# Table of mean nearest-neighbour distance, lattice parameter b and density for crystals of space group Pnma that contain germanium

The table below lists the calculated mean nearest-neighbour distance, lattice parameter b and density of 7 crystals of space group Pnma that contain germanium, obtained with PBE in Quantum ESPRESSO 7.5. Only the mean atomic mass was obtained without calculation, simply from the formula.

```json
[
  {"crystal": "GeTe", "mean nearest-neighbour distance (Å)": 2.8890, "mean atomic mass (u)": 100.11, "b (Å)": 4.2395, "density (g/cm³)": 6.000},
  {"crystal": "ZrGe", "mean nearest-neighbour distance (Å)": 2.7125, "mean atomic mass (u)": 81.93, "b (Å)": 3.9415, "density (g/cm³)": 7.164},
  {"crystal": "Ni2Ge", "mean nearest-neighbour distance (Å)": 2.3911, "mean atomic mass (u)": 63.34, "b (Å)": 3.8330, "density (g/cm³)": 8.782},
  {"crystal": "Co2Ge", "mean nearest-neighbour distance (Å)": 2.3716, "mean atomic mass (u)": 63.50, "b (Å)": 3.8270, "density (g/cm³)": 9.098},
  {"crystal": "Pd2Ge", "mean nearest-neighbour distance (Å)": 2.4859, "mean atomic mass (u)": 95.16, "b (Å)": 3.7626, "density (g/cm³)": 10.158},
  {"crystal": "NbIrGe", "mean nearest-neighbour distance (Å)": 2.5496, "mean atomic mass (u)": 119.25, "b (Å)": 3.9190, "density (g/cm³)": 12.511},
  {"crystal": "PtGe", "mean nearest-neighbour distance (Å)": 2.5121, "mean atomic mass (u)": 133.86, "b (Å)": 3.7422, "density (g/cm³)": 13.178}
]
```

Next, set density against lattice parameter b. On the whole, the crystals with a higher density are those with a smaller lattice parameter b. Compare NbIrGe with Co2Ge. With 12.511 g/cm³ against 9.098 g/cm³, NbIrGe has the higher density, and still its lattice parameter b is larger: 3.9190 Å against 3.8270 Å.